### Computed gap between filled and empty levels and maximum atomic spin moment for nitrogen-doped crystals that contain oxygen

For 14 nitrogen-doped crystals that contain oxygen, the gap between filled and empty levels and maximum atomic spin moment given in the table were obtained from PBE0@PBE calculations performed with GPAW. The geometries were taken from earlier relaxations performed with PBEsol.

```
crystal    crystal structure                                                              defect  gap between filled and empty levels (eV)  max. spin moment of an atom (μB)
Al2O3                   C2/m                                           N-doped, cell of 30 atoms                                      4.30                             0.281
GeO2                  P3_121                                           N-doped, cell of 27 atoms                                      3.97                             0.307
Al3GaO6                   Cm                                           N-doped, cell of 30 atoms                                      3.91                             0.289
SiGeO4                  P2_1                                           N-doped, cell of 24 atoms                                      3.85                             0.296
SiO2                  P3_121                                           N-doped, cell of 27 atoms                                      3.65                             0.284
SnO2                P4_2/mnm                                           N-doped, cell of 24 atoms                                      3.47                             0.308
SnSiO4                  Cmmm  N-doped, +0.8% biaxial strain in the (001) plane, cell of 24 atoms                                      3.10                             0.270
SrBi2O6                P-31m                                           N-doped, cell of 27 atoms                                      2.94                             0.330
GaInO3                   R32                                           N-doped, cell of 40 atoms                                      2.88                             0.267
Al4CO4                Cmc2_1                                           N-doped, cell of 36 atoms                                      2.72                             0.218
Ba2ZrSnO6             P4/mmm                                           N-doped, cell of 40 atoms                                      2.67                             0.248
Ba2ZrHfO6             P4/mmm                                           N-doped, cell of 30 atoms                                      2.64                             0.253
La2O3                  P-3m1   N-doped, −1% biaxial strain in the (0001) plane, cell of 30 atoms                                      2.59                             0.271
ZrHf3O8                 Amm2                                           N-doped, cell of 24 atoms                                      2.27                             0.225
```

Among the crystals in the table, N-doped Al2O3 has the largest gap between filled and empty levels (4.30 eV), whereas N-doped ZrHf3O8 has the smallest (2.27 eV). The gap between filled and empty levels and the maximum atomic spin moment tend to increase together, so that crystals whose gap between filled and empty levels is larger mostly show a larger maximum atomic spin moment. For N-doped Al2O3 and N-doped SrBi2O6 the tendency does not hold. With 4.30 eV, the gap between filled and empty levels of N-doped Al2O3 is larger than the 2.94 eV of N-doped SrBi2O6, yet its maximum atomic spin moment, 0.281 μB, is smaller than 0.330 μB. Another case of this kind is N-doped Al3GaO6, whose gap between filled and empty levels of 3.91 eV exceeds the 3.47 eV of N-doped SnO2, yet whose maximum atomic spin moment of 0.289 μB is smaller than the corresponding 0.308 μB. For the 3 crystals that contain zirconium, the mean gap between filled and empty levels amounts to 2.53 eV, whereas the other crystals have a mean of 3.40 eV.